Calculated band gaps are given here for 12 crystals that contain gallium. The method is LDA, and the program is FLEUR MaX-R8.1. The crystal structures had been relaxed beforehand with r2SCAN. The column of mean atomic mass needs no calculation. The formula fixes it.

| crystal | structure | mean atomic mass (u) | band gap (eV) |
|---|---|---|---|
| Lu2Ga8Co | P4/mmm | 87.88 | 0.00 |
| Ga2Ru | P4/mmm | 80.17 | 0.00 |
| Al3GaSb4 | P-43m | 79.71 | 0.34 |
| AlGaSbAs | P3m1 | 73.35 | 0.00 |
| GaTlCu2S4 | I-42m | 66.18 | 0.00 |
| GaIn2P3 | Imm2 | 65.38 | 0.60 |
| AlGaSbP | Cm | 62.36 | 0.24 |
| GaP | wurtzite | 50.35 | 1.21 |
| GaCdCuO3 | P3m1 | 48.95 | 0.00 |
| GaCuO2 | R-3m | 41.32 | 1.00 |
| ScGaO3 | R3c | 32.54 | 3.82 |
| ScAl2GaO6 | P-3m1 | 26.46 | 3.40 |

The mean band gap is 2.05 eV for crystals that contain oxygen. There are 4 of them. The remaining crystals average 0.30 eV. Crystals with a higher mean atomic mass mostly have a smaller band gap. The rule has exceptions. The tendency fails for Al3GaSb4 and GaCdCuO3. The mean atomic mass is 79.71 u for Al3GaSb4 and 48.95 u for GaCdCuO3. The band gap is 0.34 eV for Al3GaSb4 and 0.00 eV for GaCdCuO3, so that of Al3GaSb4 is larger.

With LDA, calculated band gaps usually fall short of experiment.